Calculated lattice parameter c and volume per atom of crystals of space group I-4m2 that contain boron

Below are the lattice parameter c and volume per atom of 6 crystals of space group I-4m2 that contain boron. The values come from PBEsol calculations done in the unnamed plane-wave code, not from measurement.

```
crystal    c (Å)  volume per atom (Å³)
MnCrB2   15.2718                 8.073
MnCoB2   14.6515                 7.797
HfCoB2   16.7803                10.216
VCoB2    15.0737                 8.230
CoRuB2   16.0577                 8.634
FeCoB2   14.5611                 7.699
```

HfCoB2 has the largest volume per atom in the table, 10.216 Å³, and FeCoB2 the smallest, 7.699 Å³. In most cases, the crystal with the larger lattice parameter c also has the larger volume per atom. Against the tendency, the volume per atom of MnCrB2 is smaller than that of VCoB2 (8.073 Å³ against 8.230 Å³), even though MnCrB2 has the larger lattice parameter c (15.2718 Å against 15.0737 Å).